### Computed lattice parameter a and density for a set of crystals with the zinc-blende structure

Table 1 gives calculated values of lattice parameter a and density for 11 crystals with the zinc-blende structure. The calculations used BLYP+D4 and were run in VASP. The mean atomic mass is included for reference. It is obtained from the formula rather than computed.

```
crystal  a (Å)  density (g/cm³)  mean atomic mass (u)
BP        4.50              3.0                 20.89
CaSe      6.52              2.9                 59.52
BeTe      5.61              5.1                 68.31
CdS       5.90              4.7                 72.23
InP       5.93              4.6                 72.90
InAs      6.16              5.4                 94.87
HgS       5.99              7.2                116.33
CdTe      6.56              5.6                120.00
NdTe      7.26              4.7                135.92
HgSe      6.25              7.6                139.78
HgTe      6.62              7.5                164.09
```

Crystals with a higher mean atomic mass tend to have a higher density. NdTe runs against this tendency when compared with InAs. Its mean atomic mass is higher, with 135.92 u as opposed to 94.87 u. Its density, however, is lower, with 4.7 g/cm³ as opposed to 5.4 g/cm³. The lower density of NdTe follows from the room its atoms occupy. Its volume per atom is 47.83 Å³, against 29.16 Å³ for InAs. The heavier atoms of NdTe do not offset this.